## Crystals that contain sodium, electronic permittivity and effective hole mass

Here you find 16 crystals that contain sodium, each with its electronic permittivity and effective hole mass. These numbers come from PBE calculations run in the unnamed code.

```
crystal             electronic relative permittivity  hole mass (mₑ)
NaGaF4 (I-4m2)                                   2.0             2.9
Rb3Na2Br5 (I4/mmm)                               2.6             1.7
K3Na2Br5 (I4/mmm)                                2.6             1.5
KNaH2S2 (Pm)                                     3.0             1.0
Na4LiH5 (I4/mmm)                                 3.2             0.8
Na3SI (Pm-3m)                                    3.4             1.0
Na2CuAgI4 (P-42m)                                3.8             1.2
Na5LiS6 (Amm2)                                   3.9             1.0
Na4GeCS6 (Cm)                                    4.0             2.9
Na3Li5Se4 (P-43m)                                4.1             0.7
K2Na2GeSe4 (Fddd)                                4.5             1.0
Na3PSe2S2 (Fmm2)                                 4.6             0.8
NaCuAg2I4 (P-42m)                                4.6             0.7
Na3SbSeS3 (R3m)                                  5.0             1.0
Na3SbSe2S2 (Fmm2)                                5.2             0.8
NaLuSeS (I4_1md)                                 6.1             0.5
```

The electronic permittivity and the effective hole mass tend to move in opposite directions: where the electronic permittivity is higher, the effective hole mass is usually smaller. This does not hold for Na4GeCS6 and KNaH2S2. The electronic permittivity of Na4GeCS6 is higher (4.0 against 3.0), but its effective hole mass of 2.9 mₑ is larger than the 1.0 mₑ of KNaH2S2.